Calculations with SevenNet-0 in SevenNet gave the lattice parameter c, volume per atom and formation energy of 6 crystals of the WC type that contain nitrogen. The table shows the results. The mean atomic mass is not a calculated result. It follows from the formula.

| crystal | c (Å) | mean atomic mass (u) | volume per atom (Å³) | formation energy (eV/atom) |
|---|---|---|---|---|
| HfN | 2.8825 | 96 | 11.985 | -1.49 |
| WN | 2.9100 | 99 | 10.398 | -0.21 |
| MoN | 2.8508 | 55 | 10.261 | -0.42 |
| NbN | 2.9055 | 53 | 11.088 | -0.99 |
| TaN | 2.8996 | 97 | 10.947 | -1.03 |
| VN | 2.6474 | 32 | 8.628 | -1.10 |

The smallest lattice parameter c belongs to VN (2.6474 Å). The largest belongs to WN (2.9100 Å). In most cases, a larger lattice parameter c comes with a higher mean atomic mass. An exception is NbN. Its lattice parameter c of 2.9055 Å is larger than the 2.8825 Å of HfN. Its mean atomic mass of 53 u is lower than the 96 u of HfN.